Minimum direct gaps were calculated for 9 crystals that contain silicon with G0W0@LDA in ABINIT and are collected below. Crystal structures were relaxed with r2SCAN before these calculations. The mean atomic mass column comes from the formula, not from the calculations.

| crystal | mean atomic mass (u) | minimum direct gap (eV) |
|---|---|---|
| SiSn (zinc blende) | 73 | 1.1 |
| SiGe (zinc blende) | 50 | 2.2 |
| SiGe (wurtzite) | 50 | 0.9 |
| SiGe (P-6m2) | 50 | 0.9 |
| Si3Ge (P-4m2) | 39 | 1.1 |
| Mg2Si (antifluorite) | 26 | 2.3 |
| SiC (zinc blende) | 20 | 5.7 |
| SiC (wurtzite) | 20 | 5.0 |
| SiO2 (I-42d) | 20 | 9.2 |

Averaged over the 4 crystals that contain germanium, the minimum direct gap is 1.3 eV. Over the rest it is 4.7 eV. Crystals with a larger minimum direct gap mostly have a lower mean atomic mass. Exception: SiSn has the larger minimum direct gap (1.1 eV vs 0.9 eV for SiGe (wurtzite)), but its mean atomic mass is higher (73 u vs 50 u).